Screening results: maximum zone-centre phonon frequency without LO shift and transverse speed of sound for crystals that contain titanium

We ran PET-MAD-S 1.6 calculations in UPET 0.3.1 for 9 crystals that contain titanium. The table gives the resulting maximum zone-centre phonon frequency without LO shift and transverse speed of sound for each of them.

| crystal | max. phonon at Γ, no LO shift (cm⁻¹) | transverse speed of sound (km/s) |
|---|---|---|
| TiNb5N6 (R32) | 685.1 | 4.91 |
| Zr2TiNbN4 (P-6m2) | 670.5 | 5.00 |
| Hf4TiC2N3 (R3m) | 660.7 | 3.66 |
| Ti3V3Al2C4 (P-3m1) | 640.6 | 5.26 |
| HfTiSiC (Pmc2_1) | 490.9 | 3.71 |
| TiTaSi2 (R-3m) | 400.8 | 2.76 |
| TiAl5Ru6 (Cmmm) | 361.2 | 3.58 |
| TiAl2Cu (P3m1) | 347.8 | 2.82 |
| BaTiAg2Se4 (I222) | 323.9 | 1.54 |

The maximum zone-centre phonon frequency without LO shift and the transverse speed of sound follow each other fairly well. A higher maximum zone-centre phonon frequency without LO shift usually means a higher transverse speed of sound. Compare TiNb5N6 with Ti3V3Al2C4: the maximum zone-centre phonon frequency without LO shift is higher for TiNb5N6 (685.1 cm⁻¹ against 640.6 cm⁻¹), while the transverse speed of sound is lower (4.91 km/s against 5.26 km/s).